The shear modulus and lattice parameter a shown for these 6 crystals of space group I4/m are calculated values, obtained with r2SCAN in VASP 6.6.1.

| crystal | shear modulus (GPa) | a (Å) |
|---|---|---|
| Au4W | 31 | 6.3862 |
| Sc4InN5 | 145 | 7.1874 |
| YSc4N5 | 154 | 7.2577 |
| Ni4W | 104 | 5.6887 |
| Ba2AgSbO6 | 44 | 5.6292 |
| Sc4AlN5 | 164 | 6.9884 |

At the top stands Sc4AlN5, whose shear modulus of 164 GPa is the highest in the table. At the other end lies Au4W, at 31 GPa. Crystals with a higher shear modulus tend to have a larger lattice parameter a as well.

The rule does not hold for every pair. Ni4W has a higher shear modulus than Au4W (104 GPa against 31 GPa), yet a smaller lattice parameter a (5.6887 Å against 6.3862 Å). Those that contain scandium, 3 in all, reach a mean shear modulus of 154 GPa, while the remaining crystals average 60 GPa.